For 11 crystals that contain gallium, we calculate the band gap and mean nearest-neighbour distance with LDA, running the calculations in CP2K, and collect the results in the table below. The mean atomic mass does not come from the calculations. It follows directly from the chemical formula.

| crystal | structure | band gap (eV) | mean atomic mass (u) | mean nearest-neighbour distance (Å) |
|---|---|---|---|---|
| AlGaPN | P3m1 | 0.000 | 35.42 | 2.0490 |
| GaNi6Si | P4/mmm | 0.000 | 56.25 | 2.4201 |
| Ga4B2P3N3 | P3m1 | 0.000 | 36.29 | 1.9594 |
| Ga2Sb2As3P | R3m | 0.000 | 79.84 | 2.5131 |
| Ga3In2As5 | I-4m2 | 0.000 | 81.34 | 2.4826 |
| GaCuI3Br | Cm | 0.000 | 98.98 | 2.6713 |
| GaInSe2 | P-6m2 | 0.405 | 85.62 | 2.5237 |
| Ga3Te2Se | C2/m | 0.740 | 90.56 | 2.4887 |
| Al3GaSe6 | Cm | 1.066 | 62.45 | 2.4219 |
| Ga2B2AsN3 | Pmm2 | 1.086 | 34.75 | 1.7029 |
| Sc3GaN4 | P-43m | 1.974 | 32.58 | 2.0175 |

No crystal here has a mean nearest-neighbour distance above that of GaCuI3Br, 2.6713 Å, and none falls below that of Ga2B2AsN3, 1.7029 Å. Where the mean nearest-neighbour distance is larger, the mean atomic mass tends to be higher too. The trend does not hold for AlGaPN and Ga4B2P3N3. The mean nearest-neighbour distance of AlGaPN (2.0490 Å) exceeds that of Ga4B2P3N3 (1.9594 Å), while the mean atomic mass of AlGaPN (35.42 u) is lower than the 36.29 u of Ga4B2P3N3.